For 10 crystals that contain barium I computed the entropy at 298 K, maximum zone-centre phonon frequency without LO shift and linear thermal expansion coefficient at 300 K using PET-OMAD-S as implemented in UPET. The values are collected below.

```
crystal,entropy at 298 K (J/(K·mol of atoms)),"max. phonon at Γ, no LO shift (cm⁻¹)",linear thermal expansion at 300 K (×10⁻⁶/K)
BaCd (CsCl type),56,89,21.2
BaZn (CsCl type),53,103,22.8
BaAuSb (P6_3/mmc),50,140,14.6
Ba2Si (Pnma),47,216,18.6
BaSe3 (P-42_1m),44,244,24.0
BaCd2P2 (P-3m1),38,254,12.4
Ba2CuIO2 (R-3m),38,638,13.5
BaO (zinc blende),37,268,8.5
BaO (P6_3/mmc),35,264,10.3
Ba2ZnWO6 (Fm-3m),25,803,11.5
```

Of all entries, Ba2ZnWO6 comes out with the highest maximum zone-centre phonon frequency without LO shift (803 cm⁻¹), while BaCd has the lowest (89 cm⁻¹). Crystals with a higher entropy at 298 K mostly have a lower maximum zone-centre phonon frequency without LO shift, though not without exceptions. Ba2CuIO2 does not fit this: its entropy at 298 K is higher than that of BaO (P6_3/mmc) (38 J/(K·mol of atoms) against 35 J/(K·mol of atoms)), yet its maximum zone-centre phonon frequency without LO shift is higher (638 cm⁻¹ against 264 cm⁻¹). The 4 crystals that contain oxygen have a mean maximum zone-centre phonon frequency without LO shift of 493 cm⁻¹, the others one of 174 cm⁻¹.